We ran r2SCAN calculations in VASP 6.6.1 for 12 crystals of four elements, and the table gives their maximum atomic spin moments. All structures used here come from a prior relaxation with PBE+U. Unlike the other columns, the mean atomic mass comes from the formula and was not calculated.

```
crystal,structure,mean atomic mass (u),max. spin moment of an atom (μB)
K2CaV4O12,P4/mmm,27.05,0.00
Mg2NiIrO6,P2_1/c,39.55,1.57
RbK2VF7,P4/mbm,31.60,0.96
NaNi2SbO4,P4/nmm,40.77,1.34
Zn2Fe2OF6,Fd-3m,33.86,3.71
Ba2NiB6O12,R-3,28.10,1.73
Ni2HgAs2O8,Fddd,45.83,1.69
KZn3NiF9,P-6c2,33.21,1.77
RbNiAgO2,Cccm,56.81,1.51
Mg2Nb2Co2O9,P-3c1,33.09,2.68
RbNiP3O9,P-6c2,27.22,1.77
MnZn2SiO5,P4/nmm,32.64,4.50
```

In this table, the maximum atomic spin moment and the mean atomic mass are not related in any clear way. A mean maximum atomic spin moment of 3.33 μB holds for the 3 crystals that contain zinc, compared with 1.47 μB for the others.

Whether all of these crystals can be made is not something these calculations tell us, and some are known only on paper.